# Films with (100) faces: band gap, electron affinity and ionisation energy

Here are 8 films with (100) faces with their band gap, electron affinity and ionisation energy. Every value comes from an AM05 calculation in SIESTA 5.4.2. The atoms sit where a prior r2SCAN relaxation put them.

| crystal | crystal structure | film | band gap (eV) | electron affinity (eV) | ionisation energy (eV) |
|---|---|---|---|---|---|
| YAl2N3(100) | P2_1/m | 11.1 Å | 0.15 | 2.213 | 2.4 |
| BaZn2P2(100) | I4/mmm | 4.0 Å | 1.23 | 2.082 | 3.3 |
| Sc3InN4(100) | I4/mmm | 9.0 Å | 1.20 | 2.497 | 3.7 |
| GaIn2Sb3(100) | Imm2 | 9.0 Å | 0.79 | 3.635 | 4.4 |
| Si3Sn(100) | C2/m | 9.9 Å, H-capped | 0.96 | 3.599 | 4.6 |
| Al4GaSb5(100) | Imm2 | 8.7 Å | 0.80 | 3.835 | 4.6 |
| In2CuAsSe2(100) | I-4m2 | 4.2 Å | 0.63 | 4.084 | 4.7 |
| GeSnO4(100) | I-4m2 | 3.9 Å | 2.28 | 5.091 | 7.4 |

Looking at electron affinity, the range runs from 2.082 eV for BaZn2P2(100) up to 5.091 eV for GeSnO4(100). As the electron affinity goes up, the ionisation energy mostly goes up with it. The trend fails for YAl2N3(100) and BaZn2P2(100). YAl2N3(100) leads in electron affinity, 2.213 eV to 2.082 eV, and yet its ionisation energy of 2.4 eV is lower than the 3.3 eV of BaZn2P2(100).